# Crystals that contain tin: elastic constant C13 and elastic constant C11

I ran PET-OMat-S calculations in UPET 0.3.1 for 6 crystals that contain tin, and the table collects their elastic constant C13 and elastic constant C11.

```
crystal     structure  C13 (GPa)  C11 (GPa)
Si2SnC3         I-4m2      109.7      387.4
Mn2GaAg4Sn       R-3m       56.9      130.7
NiCu5Sn6          R-3       56.5      117.3
Ag2AuSn          P3m1       61.7       78.7
InAgAu4Sn6       P3m1       48.2       68.6
Cs2CdSnI6        P4/m       17.6       16.0
```

Of all entries, Si2SnC3 has the highest elastic constant C11, at 387.4 GPa, and Cs2CdSnI6 has the lowest, at 16.0 GPa. Sorting by elastic constant C11 puts the crystals roughly, but not exactly, in order of rising elastic constant C13. One exception is Mn2GaAg4Sn: its elastic constant C11 is higher than that of Ag2AuSn (130.7 GPa against 78.7 GPa), yet its elastic constant C13 is lower (56.9 GPa against 61.7 GPa).